### Table of surface energy, work function and mean nearest-neighbour distance for films that contain tungsten

The table gives calculated values for 14 films that contain tungsten. It shows the surface energy, work function and mean nearest-neighbour distance. We used PBEsol in VASP 6.6.1 for all of them.

| crystal | crystal structure | film | surface energy (J/m²) | work function (eV) | mean nearest-neighbour distance (Å) |
|---|---|---|---|---|---|
| WMo2Si6(001) | C222 | 13.2 Å | 2.210 | 4.3 | 2.506 |
| NbWSi4(100) | C2/m | 8.0 Å | 2.334 | 4.3 | 2.550 |
| ReW3(0001) | R-3m | 3.6 Å | 3.625 | 4.5 | 2.447 |
| TaWSi4(100) | Cmmm | 4.6 Å | 2.360 | 4.5 | 2.554 |
| WMo3(010) | Cmmm | 4.4 Å | 3.080 | 4.5 | 2.548 |
| WB2(10-10) | P6_3/mmc | 5.0 Å | 3.100 | 4.5 | 1.819 |
| NbWMo(010) | Fmm2 | 4.5 Å | 2.984 | 4.6 | 2.598 |
| TaWO4(010) | Cmmm | 10.6 Å | 1.572 | 4.6 | 1.967 |
| TiWSi4(010) | Amm2 | 10.0 Å | 1.988 | 4.6 | 2.521 |
| TiW2(11-20) | CdI2 type | 11.1 Å | 2.919 | 4.7 | 2.650 |
| WP(100) | I4_1md | 4.8 Å | 2.627 | 4.9 | 2.389 |
| WMoSi4(110) | Cmme | 3.9 Å | 2.802 | 5.1 | 2.400 |
| IrW(100) | Pmma | 8.9 Å | 3.023 | 5.1 | 2.631 |
| WO2(100) | rutile | 7.4 Å | 1.893 | 6.1 | 1.942 |

Of all the crystals, TiW2(11-20) has the largest mean nearest-neighbour distance (2.650 Å). WB2(10-10) has the smallest mean nearest-neighbour distance (1.819 Å). Looking at the surface energy and the mean nearest-neighbour distance together, we find no clear relation between them. For surface energy, WMo3(010) and WB2(10-10) are almost equal (3.080 J/m² and 3.100 J/m²). For mean nearest-neighbour distance, they are clearly apart (2.548 Å and 1.819 Å).